Calculated surface energy and mean nearest-neighbour distance of films that contain nitrogen

The table below gives surface energy and mean nearest-neighbour distance for 10 films that contain nitrogen. All values were obtained from PET-MAD-S 1.6 calculations carried out in UPET.

| crystal | crystal structure | film | surface energy (J/m²) | mean nearest-neighbour distance (Å) |
|---|---|---|---|---|
| TiNb2MoN4(11-20) | P-6m2 | 5.8 Å | 2.705 | 2.061 |
| ScAlInN3(11-20) | P3m1 | 6.2 Å | 2.167 | 2.001 |
| Ti2N(001) | I4_1/amd | 11.0 Å | 2.092 | 2.050 |
| ZrHfCN(110) | P4/mmm | 6.9 Å | 1.703 | 2.248 |
| InAlN2(100) | Pmn2_1 | 9.9 Å | 1.621 | 1.913 |
| Ga2InN3(10-10) | P-3m1 | 10.7 Å | 1.603 | 1.942 |
| MgGeN2(11-20) | R3m | 6.4 Å | 1.357 | 1.839 |
| TaNb4N5(001) | I4/m | 8.7 Å | 1.232 | 2.159 |
| CdCN2(10-10) | R-3m | 4.1 Å | 1.073 | 1.468 |
| InN(001) | rock salt | 7.0 Å | 0.943 | 2.306 |

Among these crystals, TiNb2MoN4(11-20) has the highest surface energy, 2.705 J/m², and InN(001) the lowest, 0.943 J/m². For these crystals, knowing the surface energy says little about the mean nearest-neighbour distance.